**A table of mean nearest-neighbour distance and density for elemental crystals**

We calculated the mean nearest-neighbour distance and density of 10 elemental crystals with CHGNet 0.3.0, using the chgnet package, and list them in the table.

| crystal | mean nearest-neighbour distance (Å) | density (g/cm³) |
|---|---|---|
| Ni (bcc) | 2.4123 | 9.019 |
| Co (bcc) | 2.4277 | 8.885 |
| Fe (I4/mmm) | 2.4419 | 8.695 |
| Nb (fcc) | 2.9915 | 8.150 |
| Sb (bcc) | 3.2906 | 7.371 |
| Zr (fcc) | 3.2113 | 6.469 |
| Ge (C2/m) | 2.4909 | 4.854 |
| Ti (I4/mmm) | 2.8407 | 4.554 |
| Sr (bcc) | 4.1242 | 2.695 |
| Li (hcp) | 3.0734 | 0.559 |

The largest mean nearest-neighbour distance belongs to Sr (4.1242 Å) and the smallest to Ni (2.4123 Å). The mean nearest-neighbour distance and the density largely run against each other: a larger mean nearest-neighbour distance usually comes with a lower density. One exception is Sb, which has a larger mean nearest-neighbour distance than Ti (3.2906 Å against 2.8407 Å) but a higher density (7.371 g/cm³ against 4.554 g/cm³).